Calculations with PET-OMAD-S+D3(BJ), run in UPET 0.3.1, provide the mean nearest-neighbour distance and density of the 10 crystals that contain chlorine below. The formula gives the mean atomic mass directly. It is not an outcome of the calculations.

```
crystal	structure	mean atomic mass (u)	mean nearest-neighbour distance (Å)	density (g/cm³)
Cs2Pb2Br3Cl3	Cm	102.63	2.9951	4.63
Be2GaN2Cl	P-6m2	25.20	1.8830	4.34
CsPbCl3	cubic perovskite	89.29	3.0062	4.33
Cs2Sn2Br3Cl3	P4mm	84.93	2.9785	4.10
Cd2BrCl3	P-6m2	68.51	2.5309	3.91
Cs2NaInCl6	Fm-3m	61.63	2.7453	3.72
Cs2NaYCl6	Fm-3m	59.04	2.8145	3.41
MgZnCl4	P2/m	38.58	2.4461	3.15
MgCl2	R-3m	31.74	2.4793	2.51
Li3ClO	Pm-3m	14.45	2.0433	2.23
```

The mean nearest-neighbour distance ranges from 1.8830 Å for Be2GaN2Cl to 3.0062 Å for CsPbCl3. Crystals with a larger mean nearest-neighbour distance tend to have a higher mean atomic mass as well, though not in every case. One exception involves Cs2NaYCl6 and Cd2BrCl3. The mean nearest-neighbour distance of Cs2NaYCl6 (2.8145 Å) exceeds that of Cd2BrCl3 (2.5309 Å), while its mean atomic mass (59.04 u) is lower than that of Cd2BrCl3 (68.51 u). The calculations leave open whether all of these crystals can be made, and some of them exist only on paper.